Gathered in the table are 18 crystals with the rock-salt structure, together with their lattice parameter a and density as calculated with VASP using PBEsol+D4. Mean atomic masses are included for reference and follow from the formulas rather than from any calculation.

| crystal | a (Å) | mean atomic mass (u) | density (g/cm³) |
|---|---|---|---|
| BiTe | 6.35 | 168.29 | 8.73 |
| PbTe | 6.39 | 167.40 | 8.53 |
| WGe | 5.08 | 128.24 | 13.02 |
| PbS | 5.86 | 119.63 | 7.89 |
| SnSe | 5.90 | 98.84 | 6.39 |
| HfC | 4.59 | 95.25 | 13.06 |
| EuS | 5.68 | 92.01 | 6.69 |
| BaS | 6.33 | 84.70 | 4.44 |
| KI | 6.95 | 83.00 | 3.28 |
| NaI | 6.35 | 74.95 | 3.88 |
| NbSi | 5.08 | 60.50 | 6.15 |
| ZrC | 4.66 | 51.62 | 6.79 |
| MnS | 4.88 | 43.50 | 4.99 |
| GaN | 4.20 | 41.87 | 7.53 |
| CoO | 4.15 | 37.47 | 6.97 |
| NiO | 4.10 | 37.35 | 7.19 |
| TiC | 4.28 | 29.94 | 5.07 |
| CaO | 4.76 | 28.04 | 3.46 |

At one end of the range of lattice parameters a stands KI with 6.95 Å, at the other NiO with 4.10 Å. The data suggest that the lattice parameter a is generally larger in crystals whose mean atomic mass is higher. One departure from the trend concerns WGe and KI. Although the mean atomic mass of WGe is higher, at 128.24 u compared with 83.00 u, its lattice parameter a is smaller, 5.08 Å against 6.95 Å. The comparison of HfC with NbSi also breaks the pattern: with 95.25 u against 60.50 u, HfC has the higher mean atomic mass of the two, while its lattice parameter a (4.59 Å) is smaller than that of NbSi (5.08 Å). The 3 crystals that contain oxygen have a mean lattice parameter a of 4.34 Å, compared with 5.51 Å for the remainder. Replacing one element by the next heavier member of its group, as in TiC 4.28 Å, ZrC 4.66 Å, HfC 4.59 Å, does not shift the lattice parameter a consistently in one direction.